Sheets that contain hydrogen: electron affinity, layer spacing, band gap and ionisation energy

For 9 sheets that contain hydrogen, electron affinity, layer spacing, band gap and ionisation energy were calculated with rev-vdW-DF2 using VASP. The results are tabulated below.

| crystal | form | electron affinity (eV) | layer spacing (Å) | band gap (eV) | ionisation energy (eV) |
|---|---|---|---|---|---|
| MgH2O2 | 3 layers | 1.5 | 4.67 | 3.082 | 4.59 |
| ScHO2 | 2 layers | 1.5 | 6.52 | 3.933 | 5.47 |
| AlHO2 | 3 layers | 1.7 | 6.02 | 4.123 | 5.78 |
| NiH2O2 | 4 layers | 1.8 | 4.47 | 0.829 | 2.60 |
| CdH2O2 | 4 layers | 2.7 | 4.62 | 1.735 | 4.47 |
| SiH | 2 layers | 3.2 | 4.96 | 2.116 | 5.32 |
| LiH2NO3 | 2 layers | 3.4 | 7.15 | 2.476 | 5.85 |
| Si3H | parallel, H over a hollow | 3.9 | 11.25 | 0.885 | 4.83 |
| GeH | 3 layers | 4.2 | 5.01 | 0.838 | 5.07 |

Of the crystals listed, Si3H has the largest layer spacing (11.25 Å) and NiH2O2 the smallest layer spacing (4.47 Å). In most cases, the ionisation energy increases as the layer spacing does. The trend does not hold for Si3H and AlHO2. With 11.25 Å against 6.02 Å, the layer spacing of Si3H is larger, while its ionisation energy, 4.83 eV against 5.78 eV, is lower.